## Surface energy and mean nearest-neighbour distance for a set of films that contain aluminium

Here we list surface energy and mean nearest-neighbour distance for 14 films that contain aluminium. The calculations used EAM and were run in LAMMPS.

| crystal | crystal structure | film | surface energy (J/m²) | mean nearest-neighbour distance (Å) |
|---|---|---|---|---|
| Al4Ni3(001) | C2/m | 9.0 Å | 1.645 | 2.391 |
| AlCu(100) | C2/m | 13.7 Å | 1.194 | 2.452 |
| Al3Co(11-20) | R-3m | 5.6 Å | 1.880 | 2.504 |
| Al2Cu(101) | I4/mcm | 9.4 Å | 1.223 | 2.507 |
| Al2Cu3(001) | C2/m | 12.9 Å | 1.556 | 2.512 |
| TiAlCu2(110) | P4mm | 6.2 Å | 1.353 | 2.577 |
| TiAlCu(11-20) | P3m1 | 5.6 Å | 1.421 | 2.628 |
| Al5Cu(001) | P2/m | 13.3 Å | 0.918 | 2.638 |
| Al3Ni(111) | Cu3Au type | 13.3 Å | 1.260 | 2.638 |
| Al6Ag(100) | C2/m | 4.3 Å | 1.139 | 2.715 |
| Al2CuAg2(010) | Immm | 3.9 Å | 1.167 | 2.723 |
| AlAg(10-10) | R-3m | 4.2 Å | 1.145 | 2.770 |
| TiAl2(010) | Cmmm | 6.1 Å | 1.085 | 2.785 |
| TiAl(110) | P4/mmm | 6.0 Å | 1.174 | 2.795 |

Sorting by mean nearest-neighbour distance roughly reverses the order by surface energy. Crystals with a larger mean nearest-neighbour distance mostly have a lower surface energy. TiAl(110) is an exception. Its mean nearest-neighbour distance is larger than that of Al5Cu(001) (2.795 Å against 2.638 Å). Yet its surface energy is higher: 1.174 J/m² against 0.918 J/m². Among these crystals, the surface energy of Al3Co(11-20) is highest, at 1.880 J/m². The surface energy of Al5Cu(001) is lowest, at 0.918 J/m².